## Computed formation energy and effective electron mass of crystals that contain niobium

Here are the formation energy and effective electron mass for 19 crystals that contain niobium. All values were calculated with PBE, using GPAW 26.7.0.

```
crystal,formation energy (eV/atom),electron mass (mₑ)
K2NbBiO6 (Fm-3m),-1.81,0.247
Nb2MnCoSb2 (R3m),-0.33,0.297
BaNb2Bi2O11 (R-3m),-1.75,0.355
SrNbCrGeO6 (F-43m),-2.17,0.403
Na3Ta2NbO9 (P-3m1),-2.58,0.417
Mg4NbAlO8 (I-4),-2.67,0.439
CaNbCrPbO6 (F-43m),-2.27,0.597
Ta3NbO10 (Pm),-2.78,0.662
K3Nb2Ag6PS12 (I222),-0.64,0.834
Na2NbPS6 (R3),-0.63,0.853
NbAlO4 (Cmmm),-2.75,0.854
TaNbAs2O10 (Pmc2_1),-1.95,0.874
Ta3NbO10 (Amm2),-2.74,0.879
NbAsO4 (Pnna),-2.02,1.078
Ba3Nb2CdO9 (P-3m1),-2.68,1.083
TaNbAl2O8 (Cm),-2.87,1.550
YNbO4 (P2_1),-3.10,2.042
TaNbAl2O8 (P2),-2.83,2.521
YTaNbAlO8 (P2),-2.97,3.909
```

Looking down the columns, the crystals with the higher formation energy usually have the smaller effective electron mass. Na2NbPS6 and SrNbCrGeO6 go against this. The formation energy of Na2NbPS6 is higher (-0.63 eV/atom against -2.17 eV/atom), but its effective electron mass is larger than that of SrNbCrGeO6 (0.853 mₑ against 0.403 mₑ). The smallest effective electron mass belongs to K2NbBiO6, at 0.247 mₑ. The largest belongs to YTaNbAlO8, at 3.909 mₑ. If you separate the 5 crystals that contain aluminium from the others, the mean effective electron mass comes to 1.855 mₑ for them and 0.759 mₑ for the rest.